This section reports calculated values of the formation energy, volume per atom and bulk modulus for 12 crystals that contain aluminium. All calculations were carried out in the unnamed plane-wave code at the PBEsol level.

\begin{tabular}{lrrrr}
\hline
crystal & structure & formation energy (eV/atom) & volume per atom (Å³) & bulk modulus (GPa) \\
\hline
AlGa4Bi5 & Imm2 & 0.07 & 31.8 & 42.10 \\
AlGa4Sb5 & R3m & -0.12 & 28.7 & 52.06 \\
AlGa10InAs2P10 & P1 & -0.24 & 21.1 & 73.82 \\
Al3InB2P6 & Cm & -0.27 & 17.8 & 96.21 \\
Zr2TiAl & P4/mmm & -0.20 & 19.3 & 108.11 \\
Al8CoNi3 & Pm-3m & -0.40 & 14.8 & 121.55 \\
TaNbAl6 & P4/nmm & -0.38 & 15.6 & 136.27 \\
Al5FeCu4 & P4/mmm & -0.25 & 12.5 & 143.35 \\
TiAlMoC & P-3m1 & -0.52 & 13.3 & 173.26 \\
TiNbAlMo & F-43m & -0.23 & 16.0 & 176.15 \\
Ca2TaAlO6 & Fm-3m & -3.11 & 11.2 & 187.85 \\
Nb4AlSiN2 & P-6m2 & -0.82 & 13.5 & 214.10 \\
\hline
\end{tabular}

Crystals with a larger volume per atom tend to have a higher formation energy as well, although the relation is not strict. The trend does not hold for all pairs. The volume per atom of Al8CoNi3 is larger than that of Al5FeCu4 (14.8 Å³ against 12.5 Å³), but its formation energy is lower (−0.40 eV/atom against −0.25 eV/atom). Among the entries, AlGa4Bi5 has the highest formation energy, at 0.07 eV/atom, and Ca2TaAlO6 has the lowest formation energy, at −3.11 eV/atom.

These calculations do not establish that each of the crystals can be prepared, and some have so far been described only on paper.